We list 9 crystals of space group Pmmm in the table below. Each row shows the minimum optical phonon frequency, maximum zone-centre phonon frequency without LO shift, Fermi velocity and density of one crystal. These values were computed with PBEsol in SIESTA 5.4.2.

```
crystal,min. optical phonon at Γ (cm⁻¹),"max. phonon at Γ, no LO shift (cm⁻¹)",mean Fermi velocity (×10⁵ m/s),density (g/cm³)
CuPd3,91.2,235,2.402,11.5
TiVC2,-235.5,685,4.208,5.3
SrCuSO,-96.3,444,4.953,4.7
NiPdPtRu,139.2,243,2.852,14.3
FeCoNiPd,133.0,265,3.205,9.9
TiNbAl2,96.8,321,3.838,5.0
CuRh3,138.1,253,2.842,11.8
CuPbSO,-148.0,411,4.993,7.6
ScNbH2,146.7,1452,3.227,5.1
```

No crystal in the table has a density above that of NiPdPtRu, which is 14.3 g/cm³. None has a density below that of SrCuSO, which is 4.7 g/cm³. Where the density is higher, the maximum zone-centre phonon frequency without LO shift is usually lower. TiVC2 and TiNbAl2 go against this tendency. The density of TiVC2 is higher, at 5.3 g/cm³ against 5.0 g/cm³. Yet its maximum zone-centre phonon frequency without LO shift is higher, at 685 cm⁻¹ against 321 cm⁻¹. ScNbH2 and SrCuSO form another exception. ScNbH2 has the higher density, at 5.1 g/cm³ against 4.7 g/cm³. Yet its maximum zone-centre phonon frequency without LO shift is higher, at 1452 cm⁻¹ against 444 cm⁻¹. The mean density is 11.9 g/cm³ for the 3 crystals that contain palladium. It is 6.6 g/cm³ for all other crystals. In the table, a negative phonon frequency stands for an imaginary frequency. An imaginary frequency means that the structure is not stable in this form.